### Calculated minimum direct gaps of crystals of three elements

The table lists the minimum direct gaps of 10 crystals of three elements, as calculated with RPBE in VASP 6.6.1. All crystal structures had first been relaxed with PBE before the values were calculated. The mean atomic mass is not a result of the calculations but follows directly from the formula.

<table>
<tr><th>crystal</th><th>structure</th><th>minimum direct gap (eV)</th><th>mean atomic mass (u)</th></tr>
<tr><td>GeSn2Te3</td><td>P-3m1</td><td>0.1</td><td>115.5</td></tr>
<tr><td>Cd4Te3Se</td><td>R3m</td><td>0.4</td><td>113.9</td></tr>
<tr><td>InAlSb2</td><td>R3m</td><td>0.3</td><td>96.3</td></tr>
<tr><td>HfSn3C4</td><td>P-43m</td><td>2.1</td><td>72.8</td></tr>
<tr><td>ZrHfO4</td><td>I4_1/amd</td><td>3.5</td><td>55.6</td></tr>
<tr><td>TaSbO5</td><td>I4mm</td><td>2.0</td><td>54.7</td></tr>
<tr><td>HfTiO4</td><td>I4_1/amd</td><td>1.4</td><td>48.4</td></tr>
<tr><td>HfSiO4</td><td>P-4m2</td><td>2.3</td><td>45.1</td></tr>
<tr><td>Rb2SnF6</td><td>P-3m1</td><td>5.5</td><td>44.8</td></tr>
<tr><td>Y2Si2O7</td><td>P2_1/c</td><td>5.3</td><td>31.5</td></tr>
</table>

The largest minimum direct gap in the table is found for Rb2SnF6 (5.5 eV), the smallest for GeSn2Te3 (0.1 eV). Crystals with a higher mean atomic mass tend to have a smaller minimum direct gap. This tendency is not followed by HfSn3C4 and HfTiO4. Although HfSn3C4 has the higher mean atomic mass (72.8 u against 48.4 u), its minimum direct gap is larger (2.1 eV against 1.4 eV).